Data on crystals that contain silicon: Young's modulus, bulk modulus and volume per atom

For 12 crystals that contain silicon, the Young's modulus, bulk modulus and volume per atom given here were obtained from PET-MAD-S 1.6 calculations carried out with UPET. The column of mean atomic masses is taken from the formulas and does not come from the calculations.

| crystal | structure | Young's modulus (GPa) | mean atomic mass (u) | bulk modulus (GPa) | volume per atom (Å³) |
|---|---|---|---|---|---|
| BeSiN2 | Pca2_1 | 371.2 | 16.3 | 175.6 | 8.52 |
| SiGe4SnN8 | R3m | 408.9 | 39.2 | 236.3 | 10.16 |
| Si7SnC8 | R3m | 367.6 | 25.7 | 195.5 | 11.06 |
| TiSi2C3 | P6_3mc | 301.4 | 23.3 | 190.3 | 11.23 |
| Si2SnN4 | Pm | 204.5 | 33.0 | 154.3 | 12.08 |
| ZrTi2NbSi6Ge2 | C222 | 233.5 | 49.5 | 126.5 | 15.20 |
| TaSi | Cmmm | 226.4 | 104.5 | 168.5 | 15.72 |
| CuAu3Si4 | P2/m | 79.2 | 95.8 | 121.9 | 16.80 |
| ZrHfSi2 | P2_1/m | 221.5 | 81.5 | 134.7 | 17.31 |
| Zr4SiGe7 | Cm | 172.7 | 75.1 | 104.8 | 18.16 |
| BaSiGe | I4_1md | 61.8 | 79.3 | 42.3 | 26.91 |
| Si7Pb9 | Cm | 53.1 | 128.8 | 46.0 | 31.41 |

At one end of the range stands Si7Pb9, whose volume per atom of 31.41 Å³ is the largest in the table, and at the other end BeSiN2, with 8.52 Å³. There is a general tendency for the Young's modulus to be lower in crystals whose volume per atom is larger. This is not without exceptions. TaSi, whose volume per atom of 15.72 Å³ is larger than that of Si2SnN4 (12.08 Å³), has a Young's modulus of 226.4 GPa, which is higher than the 204.5 GPa of Si2SnN4.